Crystals that contain oxygen: band gaps

What follows are calculated band gaps for 9 crystals that contain oxygen. I did the calculations in the unnamed code at the HSE06+D3(BJ) level. I should mention that the geometries were relaxed beforehand with r2SCAN. Unlike the other columns, the mean atomic mass needs no calculation. The formula determines it.

```
crystal    structure  band gap (eV)  mean atomic mass (u)
MgTiO3          P4mm            4.8                  24.0
V2O5            Pmmn            3.4                  26.0
CaTiO3          P4mm            3.8                  27.2
Nb2O5           Pmmn            3.7                  38.0
VCu3O4         I-42m            1.8                  38.2
Ba2ZrTiO6     P4/mmm            3.7                  51.0
KScHf2O6        Amm2            5.2                  53.7
Ta2O5           Pmmn            3.8                  63.1
Lu4S5O            C2            3.4                  87.6
```

There is no pattern I can make out linking mean atomic mass to band gap for these crystals. The spread in band gap is set by KScHf2O6, at 5.2 eV, and VCu3O4, at 1.8 eV.